Lattice parameter b and lattice parameter c for crystals of space group Pmc2_1 that contain germanium

Below are the lattice parameter b and lattice parameter c of 12 crystals of space group Pmc2_1 that contain germanium. All values were calculated at the SevenNet-l3i5 level with SevenNet 0.13.0.

| crystal | b (Å) | c (Å) |
|---|---|---|
| ScVSiGe | 5.0774 | 6.90 |
| Pt4SiGe | 7.9356 | 6.41 |
| Pd4SiGe | 7.5312 | 6.31 |
| PdPtGe2 | 6.2777 | 5.82 |
| PdPtSiGe | 6.2316 | 5.69 |
| NiPdGe2 | 6.0941 | 5.60 |
| NiPtGe2 | 6.0124 | 5.52 |
| CoPtGe2 | 6.1559 | 5.46 |
| CoPtSiGe | 6.1454 | 5.32 |
| Ni2SiGe | 5.7005 | 5.24 |
| Ni4SiGe | 7.1913 | 5.09 |
| Co4SiGe | 7.1280 | 4.95 |

Co4SiGe shows the smallest lattice parameter c (4.95 Å), and ScVSiGe the largest (6.90 Å). The lattice parameter b and the lattice parameter c vary largely independently of each other in these data. Along Ni4SiGe 5.09 Å, Pd4SiGe 6.31 Å, Pt4SiGe 6.41 Å, where a single element moves down its group, each step gives a larger lattice parameter c. Of the crystals listed, 3 contain cobalt. Their mean lattice parameter c is 5.24 Å, while the others have a mean of 5.84 Å.